Here are the calculated defect formation energy, maximum shift of a host atom and outward shift of the neighbours for 18 point defects in crystals that contain silicon, obtained with PBEsol in VASP 6.6.1.

```
crystal     crystal structure                                                             defect  defect formation energy (eV)  max. shift of a host atom (Å)  mean outward shift of neighbours (Å)
Cd3Os4Si3                C2/m               Cd vacancy (next to 4 Cd and 8 Os), cell of 29 atoms                           0.4                          1.116                                 −0.16
CoRuSi2Sb2                R3m                                       Ru vacancy, cell of 23 atoms                           0.6                          0.640                                 −0.04
SnSiO4                     Pc                          O vacancy (site 3 of 4), cell of 23 atoms                           3.4                          0.503                                 −0.13
Si2GeSnC2                P3m1                         Si vacancy (4-fold site), cell of 23 atoms                           1.0                          0.410                                 −0.05
SiC                    P6_3mc                         Si vacancy (site 1 of 2), cell of 31 atoms                           7.3                          0.320                                  0.25
SiO2                       C2                          O vacancy (site 4 of 5), cell of 35 atoms                           5.8                          0.316                                 −0.28
HfNi2Si2               I4/mmm                                Hf-on-Ni antisite, cell of 25 atoms                           2.8                          0.239                                  0.23
Si7Sn                    Cmm2                         Si vacancy (site 3 of 5), cell of 23 atoms                           3.5                          0.226                                 −0.18
SiGe5N8                    Pm                         Ge vacancy (site 1 of 5), cell of 27 atoms                           9.5                          0.216                                  0.01
Zr2HfSiO8                 I-4                          O vacancy (4-fold site), cell of 23 atoms                           5.9                          0.216                                 −0.22
TiNiSi4                  R-3m                                       Ni vacancy, cell of 23 atoms                           2.2                          0.214                                 −0.06
YScSi2O7                   C2                          O vacancy (site 2 of 4), cell of 32 atoms                           6.1                          0.208                                 −0.21
TiTaSi4                  Amm2                  Ta-on-Si antisite (site 3 of 4), cell of 30 atoms                           1.5                          0.208                                  0.07
YSi2                   P6/mmm                                       Si vacancy, cell of 23 atoms                          −1.3                          0.172                                 −0.17
ZrHfSi2                Pmn2_1         Si vacancy (next to 4 Hf, 2 Si and 3 Zr), cell of 31 atoms                           3.0                          0.099                                 −0.02
WSiGe                    I4mm                                 Ge-on-W antisite, cell of 27 atoms                           4.0                          0.071                                  0.06
Si8GeSn3                 P31m  Ge-on-Si antisite (next to 1 Ge, 2 Si and 1 Sn), cell of 36 atoms                          −0.1                          0.043                                  0.04
Si13Ge                     Cm                 Ge-on-Si antisite (site 3 of 13), cell of 42 atoms                           0.0                          0.036                                  0.03
```

I see no clear link between the maximum shift of a host atom and the outward shift of the neighbours here. Close in maximum shift of a host atom (0.320 Å for the Si vacancy in SiC, 0.316 Å for the O vacancy in SiO2), the two differ clearly in outward shift of the neighbours: 0.25 Å and −0.28 Å. All defects here are neutral. Their energies refer to atoms exchanged with the pure elements.